**Calculated minimum optical phonon frequency, Debye temperature, bulk modulus and shear modulus of crystals that contain nickel**

This section turns to 11 crystals that contain nickel, whose minimum optical phonon frequency, Debye temperature, bulk modulus and shear modulus were computed with MACE-MPA-0 as implemented in MACE and are listed in the table that follows.

| crystal | structure | min. optical phonon at Γ (cm⁻¹) | elastic Debye temperature (K) | bulk modulus (GPa) | shear modulus (GPa) |
|---|---|---|---|---|---|
| ErNi4Ag | F-43m | 117 | 349 | 145.1 | 64.54 |
| Fe2CoNi2Pt3 | Pmmm | 88 | 379 | 220.4 | 99.59 |
| ZrNiPtSi2 | I-4m2 | 99 | 391 | 178.3 | 74.56 |
| NiAgRu6 | P-6m2 | 72 | 429 | 269.1 | 110.87 |
| Co2NiCu | Imm2 | 131 | 440 | 180.0 | 77.76 |
| MnFe2Ni | P2/m | 117 | 440 | 129.3 | 73.41 |
| Co3NiCu2 | Cm | 105 | 460 | 178.8 | 85.63 |
| MnFeNi2 | C2/m | 111 | 469 | 144.1 | 84.59 |
| Co3Ni2Pd | P3m1 | 73 | 471 | 196.6 | 98.00 |
| Co2NiCu | Cm | 127 | 471 | 187.6 | 89.68 |
| Co2NiCu | P4/mmm | 145 | 477 | 189.2 | 91.81 |

Of all the crystals listed, NiAgRu6 shows the highest bulk modulus (269.1 GPa), while the lowest bulk modulus belongs to MnFe2Ni (129.3 GPa). On the whole, crystals with a higher bulk modulus also tend to have a higher shear modulus, although the tendency is not without exceptions. An exception can be seen in ZrNiPtSi2 compared with MnFeNi2, since ZrNiPtSi2 has a higher bulk modulus (178.3 GPa as opposed to 144.1 GPa) but a lower shear modulus (74.56 GPa as opposed to 84.59 GPa). ErNi4Ag and MnFeNi2 share almost the same bulk modulus (145.1 GPa as against 144.1 GPa), and yet the shear modulus of ErNi4Ag, 64.54 GPa, stands clearly apart from the 84.59 GPa of MnFeNi2.